### Mean nearest-neighbour distance, maximum zone-centre phonon frequency without LO shift, bulk modulus and density of crystals of space group Cm that contain sulfur

Calculated with PET-OMAD-S in UPET, the mean nearest-neighbour distance, maximum zone-centre phonon frequency without LO shift, bulk modulus and density of 15 crystals of space group Cm that contain sulfur are summarized in the following table.

| crystal | mean nearest-neighbour distance (Å) | max. phonon at Γ, no LO shift (cm⁻¹) | bulk modulus (GPa) | density (g/cm³) |
|---|---|---|---|---|
| HfCu2HgSeS3 | 2.34 | 359 | 73.29 | 6.657 |
| Li3V3SeS5 | 2.36 | 459 | 71.86 | 3.922 |
| Zn3Cd3SeS5 | 2.38 | 321 | 64.20 | 4.772 |
| ZnCd2Hg2S5 | 2.45 | 306 | 61.97 | 5.965 |
| Zn2Cd3Se3S2 | 2.42 | 310 | 58.78 | 5.258 |
| Hg2SeS | 2.57 | 259 | 52.83 | 7.871 |
| Zn2Cd2Te3S | 2.55 | 264 | 47.85 | 5.620 |
| Mg6TeSe2S3 | 2.50 | 350 | 47.65 | 2.886 |
| Hf2Sn2TeS7 | 2.56 | 316 | 38.37 | 5.513 |
| Sn4Se3S5 | 2.61 | 302 | 37.94 | 5.016 |
| TiSn3Se4S4 | 2.54 | 321 | 36.62 | 4.949 |
| Li2HgSnSe3S | 2.46 | 385 | 34.40 | 5.048 |
| Ge3SnS4 | 2.43 | 279 | 32.81 | 4.668 |
| Na2HgSnSe3S | 2.61 | 307 | 25.84 | 4.929 |
| ScSbTe2S | 2.74 | 274 | 23.38 | 5.447 |

Of all entries, HfCu2HgSeS3 has the highest bulk modulus (73.29 GPa) and ScSbTe2S the lowest (23.38 GPa). There is a clear tendency for the bulk modulus to be lower in crystals whose mean nearest-neighbour distance is larger. For Hg2SeS and Ge3SnS4, the trend does not hold: the mean nearest-neighbour distance is 2.57 Å for Hg2SeS and 2.43 Å for Ge3SnS4, whereas the bulk modulus is 52.83 GPa and 32.81 GPa, respectively, so the bulk modulus of Hg2SeS is higher. Averaged over the 6 crystals that contain tin, the bulk modulus is 34.33 GPa. The remaining ones average 55.76 GPa.